### Computed maximum gap near the Fermi level and maximum atomic spin moment for a set of point defects in crystals that contain oxygen

The table contains 16 point defects in crystals that contain oxygen. For each crystal it shows the maximum gap near the Fermi level and maximum atomic spin moment, calculated with HSE03 in VASP 6.6.1. All structures had first been relaxed with PBEsol. The properties were then calculated with another method.

| crystal | crystal structure | defect | max. gap near the Fermi level (eV) | max. spin moment of an atom (μB) |
|---|---|---|---|---|
| NbFePb2O6 | Pmm2 | 16.7% N | 0.318 | 3.8 |
| W3MoO12 | P4mm | 8.33% N | 0.584 | 0.5 |
| MgZnO2 | P3m1 | Cu-doped, cell of 32 atoms | 1.548 | 0.6 |
| AlGaCu2O4 | P-3m1 | Ga vacancy, cell of 31 atoms | 1.680 | 0.2 |
| MnCuO2 | P-1 | Ag-doped, cell of 32 atoms | 1.780 | 3.7 |
| YNbO4 | P2/c | Y vacancy, cell of 23 atoms | 1.955 | 0.5 |
| TiGeO3 | – | Al-doped, sheet, cell of 30 atoms | 2.135 | 0.2 |
| Ba2TiSnO6 | Fm-3m | Cu interstitial, cell of 31 atoms | 2.396 | 0.5 |
| AlGaO3 | R32 | 25% Ge | 3.287 | 0.4 |
| SiO2 | Ima2 | 12.5% N | 3.605 | 0.6 |
| SiGeN2O | P2_1 | 16.7% B | 4.090 | 0.4 |
| CsReO4 | I4_1/amd | W-doped, cell of 24 atoms | 4.177 | 0.3 |
| LaTaO4 | C2/c | Li interstitial, cell of 25 atoms | 4.560 | 0.4 |
| Ba4Nb2O9 | P6_3/m | Hf-doped, cell of 30 atoms | 4.635 | 0.2 |
| HfO2 | P4_2/nmc | 12.5% Sc | 5.702 | 0.1 |
| CO2 | P4_12_12 | 25% B | 7.826 | 0.2 |

When the crystals are compared by maximum atomic spin moment, those with a larger maximum atomic spin moment mostly have a smaller maximum gap near the Fermi level. The tendency does not hold for SiO2 with 12.5% N and the Ga vacancy in AlGaCu2O4. For SiO2 with 12.5% N, the maximum atomic spin moment is 0.6 μB and the maximum gap near the Fermi level is 3.605 eV. For the Ga vacancy in AlGaCu2O4, they are 0.2 μB and 1.680 eV. So SiO2 with 12.5% N has the larger maximum atomic spin moment but the larger maximum gap near the Fermi level. The maximum gap near the Fermi level is largest for CO2 with 25% B, at 7.826 eV, and smallest for NbFePb2O6 with 16.7% N, at 0.318 eV.